Calculated density of states near the Fermi level and work function of films that contain platinum

The 10 films that contain platinum in the table below were treated with r2SCAN+SOC in the unnamed plane-wave code, and their calculated density of states near the Fermi level and work function are listed. Structural relaxation had been performed separately, using PBEsol, before the properties were calculated.

```
crystal                crystal structure                     film  DOS within 0.2 eV of the Fermi level (states/eV per atom)  work function (eV)
ZrPtGe2(010)                      Pmn2_1                   12.4 Å                                                      0.381                3.78
LaPt2SiGe(010)                         –  11 Å, La at the surface                                                      0.403                4.07
TiPt4Si2Ge(100)                        –   7 Å, Ti at the surface                                                      0.378                4.33
La3Lu2Pt10Si5Ge5(010)                  –  11 Å, Lu at the surface                                                      0.443                4.51
La3Sc2Pt10Si5Ge5(010)                  –  11 Å, Sc at the surface                                                      0.459                4.56
Ni2PtSi3(001)                          –   8 Å, Pt at the surface                                                      0.339                4.76
PtIrSi2(001)                      P2_1/m                   18.1 Å                                                      0.211                4.80
PtIrSiGe(010)                     Pmc2_1                   12.2 Å                                                      0.189                4.87
PtTe2(10-10)                   CdI2 type                    7.0 Å                                                      0.171                4.90
Pt4SiGe(100)                        C2/m                   10.0 Å                                                      0.273                4.94
```

The highest density of states near the Fermi level in the table is that of La3Sc2Pt10Si5Ge5(010) (0.459 states/eV per atom), and the lowest is that of PtTe2(10-10) (0.171 states/eV per atom). A higher density of states near the Fermi level is, on the whole, accompanied by a smaller work function. The comparison of La3Sc2Pt10Si5Ge5(010) with ZrPtGe2(010) runs counter to this trend. Although La3Sc2Pt10Si5Ge5(010) has the higher density of states near the Fermi level of the two (0.459 states/eV per atom against 0.381 states/eV per atom), its work function is larger (4.56 eV against 3.78 eV). Averaged over the 3 crystals that contain lanthanum, the density of states near the Fermi level is 0.435 states/eV per atom. For the other crystals the mean is 0.277 states/eV per atom.